Calculated band gap, mean nearest-neighbour distance and ionisation energy of films that contain mercury

This table holds 20 films that contain mercury. Its columns give the band gap, mean nearest-neighbour distance and ionisation energy. All values came from PBE calculations in the unnamed plane-wave code.

```
crystal,crystal structure,film,band gap (eV),mean nearest-neighbour distance (Å),ionisation energy (eV)
Cd2Hg2SeS3(11-20),P3m1,4.3 Å,1.768,2.486,5.81
Mg2Hg2SeS3(11-20),R3m,6.3 Å,1.683,2.455,5.88
Cd3Hg2Se2S3(11-20),R3m,6.4 Å,1.202,2.544,5.64
HgCdSe2(110),Pmn2_1,11.4 Å,0.672,2.634,5.49
ZnHgO2(11-20),P3m1,6.8 Å,1.188,1.950,6.18
ZnHg2SeS2(11-20),P3m1,10.4 Å,0.781,2.464,5.56
Zn2Hg2TeSe2S(11-20),R3m,8.6 Å,1.048,2.480,5.51
CdHgS2(11-20),R3m,6.3 Å,1.285,2.504,5.76
Mg2ZnHgO4(010),Amm2,15.9 Å,0.529,1.995,5.62
Hg5Te3Se2(11-20),R3m,4.6 Å,1.191,2.697,5.20
CdHg2Te2Se(11-20),P3m1,4.6 Å,1.453,2.706,5.27
Cd3Hg2SeS4(11-20),R3m,8.5 Å,1.161,2.519,5.78
ZnHg4S5(11-20),R3m,4.2 Å,1.411,2.431,5.73
Hg3TeS2(11-20),P3m1,6.6 Å,0.803,2.586,5.40
CdHgSeS(11-20),P3m1,6.5 Å,1.454,2.550,5.79
Cd2Hg2Te3Se(11-20),R3m,4.6 Å,1.482,2.726,5.31
MgHgTeSe(11-20),R3m,11.2 Å,1.124,2.669,5.31
CdHgTeS(11-20),R3m,4.5 Å,1.534,2.572,5.51
ZnCdHgTe3(010),Imm2,11.4 Å,0.905,2.744,5.07
ZnHg2TeS2(100),Imm2,6.4 Å,1.184,2.455,5.58
```

ZnCdHgTe3(010) had the largest mean nearest-neighbour distance in the table, 2.744 Å. ZnHgO2(11-20) had the smallest, 1.950 Å. We saw a tendency in the table. Where the ionisation energy was higher, the mean nearest-neighbour distance was mostly smaller. Cd2Hg2SeS3(11-20) went against this. Its ionisation energy was higher than that of Mg2ZnHgO4(010) (5.81 eV against 5.62 eV). Yet its mean nearest-neighbour distance was larger: 2.486 Å against 1.995 Å. By ionisation energy, Cd3Hg2Se2S3(11-20) and Mg2ZnHgO4(010) were almost twins, with 5.64 eV and 5.62 eV. By mean nearest-neighbour distance they were not, with 2.544 Å and 1.995 Å.